In this section we look at 8 crystals of space group Pmm2 that contain nitrogen, whose band gaps were calculated with LDA in GPAW and are given in the table below. The crystal structures used here had been relaxed beforehand with PBE+D3(BJ). We should add that the mean atomic mass does not come from the calculations, since it is fixed by the chemical formula alone.

| crystal | band gap (eV) | mean atomic mass (u) |
|---|---|---|
| Al2GaPN4 | 0.00 | 26 |
| B4As2PN | 0.00 | 30 |
| InB3PN3 | 0.25 | 28 |
| GaB3P2N2 | 0.46 | 24 |
| AlB3P2N2 | 0.48 | 19 |
| AlB3PN3 | 1.38 | 17 |
| GaB3PN3 | 1.50 | 22 |
| AlB3N4 | 2.21 | 14 |

In most cases, a crystal with a larger band gap has a lower mean atomic mass, though this should be read as a tendency rather than a strict rule. The tendency does not hold for InB3PN3 and Al2GaPN4. With a larger band gap (0.25 eV against 0.00 eV), InB3PN3 still has a higher mean atomic mass (28 u against 26 u). In the series AlB3PN3 1.38 eV, GaB3PN3 1.50 eV, InB3PN3 0.25 eV, only one element changes, moving down a group of the periodic table, yet the band gap neither rises nor falls all the way.